Results for crystals that contain selenium: density of states near the Fermi level and maximum atomic spin moment

We look at 8 crystals that contain selenium in this table. The density of states near the Fermi level and maximum atomic spin moment were calculated with LDA, using SIESTA. The geometry of each crystal was relaxed earlier, using rVV10.

| crystal | structure | DOS within 0.2 eV of the Fermi level (states/eV per atom) | max. spin moment of an atom (μB) |
|---|---|---|---|
| MnPSe3 | C2/m | 0.29 | 4.42 |
| CrSe2 | P-3m1 | 0.63 | 2.67 |
| MoSn2Se6 | C2/m | 0.64 | 0.00 |
| ReSnSe2S2 | Cm | 0.64 | 0.63 |
| Zr2MoSe6 | C2/m | 0.66 | 0.00 |
| TaMnTe2Se2 | P-6m2 | 0.74 | 2.90 |
| IrMoSe4 | P2/m | 0.81 | 1.07 |
| TaCrTe2Se2 | P-6m2 | 0.81 | 2.23 |

The maximum atomic spin moment and the density of states near the Fermi level do not follow each other in any clear way in this set. Among the crystals that contain molybdenum, 3 in all, the mean maximum atomic spin moment is 0.36 μB. Among the others it is 2.57 μB.